## Calculated mean nearest-neighbour distance and formation energy of crystals that contain caesium

Calculations with r2SCAN in GPAW 26.7.0 provided the mean nearest-neighbour distance and formation energy for the 11 crystals that contain caesium in the following table.

| crystal | structure | mean nearest-neighbour distance (Å) | formation energy (eV/atom) |
|---|---|---|---|
| CsBi2 | cubic Laves | 3.659 | −0.3461 |
| Cs2BrCl | R-3m | 3.548 | −2.1834 |
| Cs2AuBiI6 | P4/mmm | 3.228 | −1.0289 |
| CsSnIBr2 | P4/mmm | 3.206 | −1.3706 |
| Cs2PbPBr | Cmmm | 3.116 | −0.7531 |
| Cs2ZrPCl | P-6m2 | 3.080 | −0.9873 |
| Cs3NaH4 | Pmmm | 2.893 | −0.1880 |
| Cs2TeCl6 | Fm-3m | 2.809 | −1.5418 |
| CsRbPdBr5Cl | Imm2 | 2.736 | −1.3179 |
| Cs2PbClF6 | Fm-3m | 2.416 | −2.1859 |
| CsZnH3 | cubic perovskite | 2.215 | 0.0079 |

No clear connection between mean nearest-neighbour distance and formation energy appears in these data. Split by whether they contain chlorine, the crystals give mean values of formation energy of −1.6433 eV/atom for the 5 that do and −0.6131 eV/atom for those that do not. For formation energy, the extremes are CsZnH3 with 0.0079 eV/atom and Cs2PbClF6 with −2.1859 eV/atom. Whether every crystal listed here can actually be made is not something these calculations reveal, and some are known only on paper.